## Crystals that contain carbon: minimum optical phonon frequency, volume per atom, static permittivity and minimum direct gap

The table lists minimum optical phonon frequency, volume per atom, static permittivity and minimum direct gap for 11 crystals that contain carbon, calculated with PBEsol in VASP.

| crystal | structure | min. optical phonon at Γ (cm⁻¹) | volume per atom (Å³) | static relative permittivity | minimum direct gap (eV) |
|---|---|---|---|---|---|
| CuBC4N4 | P-43m | 87.76 | 15.5 | 3 | 3.432 |
| Rb2MgC2O6 | R-3m | 70.93 | 13.0 | 7 | 4.151 |
| BC2N | P222_1 | 687.00 | 5.8 | 7 | 1.992 |
| ZnCN2 | I-42d | 54.56 | 13.0 | 7 | 3.856 |
| CdCN2 | I-42d | 28.66 | 16.8 | 7 | 2.863 |
| SiCN2 | Pmn2_1 | 154.58 | 8.9 | 8 | 2.280 |
| BaMgC2O6 | R-3m | -81.05 | 12.0 | 9 | 4.111 |
| CaZnC2O6 | R-3 | 128.69 | 10.7 | 10 | 4.933 |
| Si5GeC6 | P3m1 | 119.82 | 10.6 | 11 | 2.989 |
| TiSi3C4 | Amm2 | 184.67 | 11.0 | 15 | 1.609 |
| ZrSi4C5 | I-4 | 226.38 | 11.4 | 15 | 1.927 |

Of all entries, BC2N has the highest minimum optical phonon frequency, 687.00 cm⁻¹, and BaMgC2O6 the lowest, -81.05 cm⁻¹. A larger volume per atom is mostly accompanied by a lower minimum optical phonon frequency. CuBC4N4 and BaMgC2O6 deviate from this tendency. CuBC4N4 has the larger volume per atom of the two (15.5 Å³ against 12.0 Å³), yet its minimum optical phonon frequency is higher than that of BaMgC2O6 (87.76 cm⁻¹ against -81.05 cm⁻¹). The comparison of ZrSi4C5 with Si5GeC6 gives a further deviation. Although the volume per atom of ZrSi4C5 is larger (11.4 Å³ against 10.6 Å³), the minimum optical phonon frequency of ZrSi4C5 is higher (226.38 cm⁻¹ against 119.82 cm⁻¹).

Negative entries in the phonon table denote imaginary frequencies. Their presence indicates that the structure is not stable in this form.